Calculations with PET-OMat-S, carried out in UPET, give the change in volume per atom and distance to the site's neighbours of the 10 point defects in crystals that contain silicon listed below.

| crystal | crystal structure | defect | change in volume (%) | mean distance to neighbours (Å) |
|---|---|---|---|---|
| Si5Ge | P2/m | N-doped, cell of 24 atoms | -4.8 | 2.12 |
| PtSi | Pnma | Zr-doped, cell of 32 atoms | 1.6 | 2.78 |
| YSi2 | P6/mmm | 25% Ge | 3.7 | 2.43 |
| Si5GeN8 | R-3m | Sb-doped, cell of 56 atoms | 1.3 | 2.04 |
| BaSi2 | Pnma | V-doped, cell of 24 atoms | -0.7 | 2.62 |
| Zn2SiO4 | I-42d | Ge-doped, cell of 28 atoms | 1.7 | 1.78 |
| ZrTiSi2 | Pmc2_1 | 25% Nb | -1.9 | 2.70 |
| Ta3Mo3Si2C4 | P-3m1 | 11.1% V | -0.6 | 2.07 |
| WSiGe | I4mm | 20% Al | -0.2 | 2.69 |
| Si3C | R-3m | 16.7% P | 2.3 | 2.09 |

Among these crystals, the largest change in volume per atom belongs to YSi2 with 25% Ge (3.7 %) and the smallest change in volume per atom to N-doped Si5Ge (-4.8 %). Here, distance to the site's neighbours and change in volume per atom vary without any clear connection between them. A mean change in volume per atom of -1.2 % is found for the 3 crystals that contain germanium, compared with 0.9 % for the others.